### Films that contain nickel: surface energy, work function and net spin moment per atom

For 8 films that contain nickel, the surface energy, work function and net spin moment per atom were calculated with PBE using Quantum ESPRESSO, and the results are collected in the table below.

```
crystal        crystal structure   film  surface energy (J/m²)  work function (eV)  net moment per atom (μB)
MgNiO2(11-20)               R-3m  7.5 Å                    1.8                 4.0                      0.42
CoNiCuSn(010)             P2_1/m  4.3 Å                    1.1                 4.5                      0.48
NiPdPt2(110)                Pmmm  6.7 Å                    1.5                 5.4                      0.49
Co3NiCu(010)                Imm2  7.1 Å                    2.2                 4.7                      1.20
MnNiAs(110)         half-Heusler  6.0 Å                    1.3                 4.5                      1.33
MnNiSb(110)         half-Heusler  8.3 Å                    1.2                 4.4                      1.33
Fe2NiPt(110)                Pmmm  4.3 Å                    1.8                 4.8                      1.85
Mn2NiAg(110)              P4/mmm  8.1 Å                    1.3                 4.3                      2.15
```

The net spin moment per atom and the surface energy do not appear to be related in any consistent way here. Among the crystals that contain manganese, 3 in all, the mean net spin moment per atom comes to 1.60 μB, whereas the other entries give a mean of 0.89 μB.